# Calculated Young's modulus, formation energy and elastic constant C12 of crystals of space group Pm-3m

Each of the 12 crystals of space group Pm-3m in the table was calculated with PET-OMAD-S in UPET, and the rows give the resulting Young's modulus, formation energy and elastic constant C12.

```
crystal   Young's modulus (GPa)  formation energy (eV/atom)  C12 (GPa)
Sc3AlN4                   398.2                       -1.80     112.20
HfTa3CN3                  390.2                       -1.21     123.70
Ti3InN4                   347.2                       -1.20     143.21
Nb3MoN4                   342.1                       -0.95     183.87
Hf3InN4                   326.3                       -1.29     110.87
YGa3N4                    296.4                       -0.38     101.32
Ti3AlC                    228.5                       -0.64      68.88
YRh3C                     212.0                       -0.54     145.71
Sc3PbC                    186.1                       -0.76      36.16
Sc3PbB                    159.0                       -0.55      24.24
Ti3AlGe                    90.5                        0.23      12.76
Ca3TlN                     75.5                       -0.73      35.41
```

The formation energy spans from -1.80 eV/atom for Sc3AlN4 to 0.23 eV/atom for Ti3AlGe. In most pairs of crystals, the one with the higher Young's modulus has the lower formation energy. Compare YGa3N4 with Ca3TlN: although YGa3N4 has the higher Young's modulus, 296.4 GPa as opposed to 75.5 GPa, its formation energy (-0.38 eV/atom) is higher than that of Ca3TlN (-0.73 eV/atom).